Here you find 7 crystals of space group P6_3mc, each with its transverse speed of sound and lattice parameter c. These numbers come from LDA calculations run in CP2K.

| crystal | transverse speed of sound (km/s) | c (Å) |
|---|---|---|
| CaGe2 | 2.89 | 9.936 |
| RbSnAs | 1.96 | 12.926 |
| ZnHgS2 | 1.93 | 13.007 |
| CsSnAs | 1.84 | 13.399 |
| CaHgSO | 1.75 | 12.098 |
| ZnHgSe2 | 1.70 | 13.587 |
| HgZnTe2 | 1.62 | 14.485 |

The highest transverse speed of sound in the table belongs to CaGe2, with 2.89 km/s, and the lowest to HgZnTe2, with 1.62 km/s. On the whole, a higher transverse speed of sound tends to come with a smaller lattice parameter c. This does not hold for ZnHgS2 and CaHgSO. The transverse speed of sound of ZnHgS2 is higher (1.93 km/s against 1.75 km/s), but its lattice parameter c of 13.007 Å is larger than the 12.098 Å of CaHgSO. The 4 crystals that contain mercury have a mean transverse speed of sound of 1.75 km/s, while the others average 2.23 km/s.